## Calculated change in volume per atom and distance to the site's neighbours for point defects in crystals that contain aluminium

The table below lists the change in volume per atom and distance to the site's neighbours of 15 point defects in crystals that contain aluminium, all calculated with GFN1-xTB in tblite.

| crystal | crystal structure | defect | change in volume (%) | mean distance to neighbours (Å) |
|---|---|---|---|---|
| Al2GaInP4 | R3m | Pb-doped, cell of 32 atoms | 2.57 | 2.66 |
| AlAs | wurtzite | Te-doped, cell of 48 atoms | 1.99 | 2.61 |
| Ga3AlAs4 | P-4m2 | 16.7% Sn, +1% biaxial strain in the (001) plane | 1.73 | 2.71 |
| Al3Ga4As7 | R3m | Cd-doped, cell of 42 atoms | 1.39 | 2.68 |
| AlGa2As3 | Imm2 | Hg-doped, cell of 30 atoms | 1.39 | 2.70 |
| GaAlAs2 | R3m | S-doped, cell of 28 atoms | 1.38 | 2.42 |
| Al2In3As5 | R3m | Pb-doped, cell of 40 atoms | 1.09 | 2.73 |
| Al4AsP3 | Pm | 6.25% Ge | 0.80 | 2.56 |
| AlP | zinc blende | Ge-doped, cell of 54 atoms | 0.68 | 2.51 |
| Al2AsP | R3m | S-doped, +1.5% biaxial strain in the (0001) plane, cell of 28 atoms | 0.42 | 2.44 |
| Al3Ga4As5P2 | R3m | In-doped, cell of 42 atoms | 0.33 | 2.64 |
| Al2InP3 | P3m1 | Sn-doped, −2.4% biaxial strain in the (0001) plane, cell of 24 atoms | 0.32 | 2.55 |
| Al2Ga2InAs5 | R3m | 25% Si | −0.75 | 2.37 |
| AlInP2 | I-42d | Ge-doped, cell of 32 atoms | −1.09 | 2.49 |
| Al3Ga4SbAs6 | I-4m2 | 16.7% C | −7.49 | 2.15 |

Of all the entries, Al3Ga4SbAs6 with 16.7% C has the smallest distance to the site's neighbours (2.15 Å), while Pb-doped Al2In3As5 has the largest (2.73 Å). As a rough rule, crystals with a larger change in volume per atom here also tend to have a larger distance to the site's neighbours, though not in every case. Compare Te-doped AlAs with Pb-doped Al2In3As5. Although Te-doped AlAs has the larger change in volume per atom, 1.99 % against 1.09 %, its distance to the site's neighbours of 2.61 Å is smaller than that of Pb-doped Al2In3As5, 2.73 Å.